## Minimum optical phonon frequency and band gap of crystals that contain sulfur

For 11 crystals that contain sulfur, the minimum optical phonon frequency and band gap were calculated with PBE in Quantum ESPRESSO and collected in the table below.

```
crystal            min. optical phonon at Γ (cm⁻¹)  band gap (eV)
NaLiSO4 (P6_3)                               -86.0            4.8
PbSnS2 (R-3m)                                -29.5            0.0
MgHg3Te2S2 (P3m1)                             14.7            0.0
ZnS (NiAs type)                               17.1            0.4
ZnCd3S4 (P-43m)                               55.0            1.2
Zn2CdS3 (Imm2)                                62.7            1.5
NiS (NiAs type)                               88.5            0.0
La2SO2 (P-3m1)                                99.9            3.1
Al3GaS6 (R3)                                 108.0            1.9
Hf2SN2 (P-3m1)                               116.7            1.0
TeS3 (Im-3m)                                 138.1            0.0
```

The band gap and the minimum optical phonon frequency showed no evident connection among these crystals. A negative entry among the tabulated phonon frequencies marked an imaginary mode and meant that the structure was not stable in this form.